We calculated the densities of states near the Fermi level of 7 crystals of space group C2/m with optB88-vdW. The runs were done in VASP 6.6.1. The table below collects the results. The crystal structures were relaxed beforehand with PBEsol. Unlike the other columns, the mean atomic mass comes from the formula.

| crystal | DOS within 0.2 eV of the Fermi level (states/eV per atom) | mean atomic mass (u) |
|---|---|---|
| CuIr | 1.3 | 128 |
| Cr5W2 | 0.7 | 90 |
| Ni3Sn2Sb2 | 0.4 | 94 |
| In3Cu | 0.4 | 102 |
| MoAs2 | 0.4 | 82 |
| WP2 | 0.3 | 82 |
| Na6ZnSn2 | 0.1 | 49 |

In most cases, the crystals with a higher mean atomic mass also have a higher density of states near the Fermi level. In3Cu and Cr5W2 run against this trend. In3Cu has the higher mean atomic mass (102 u against 90 u). Yet its density of states near the Fermi level is lower (0.4 states/eV per atom against 0.7 states/eV per atom).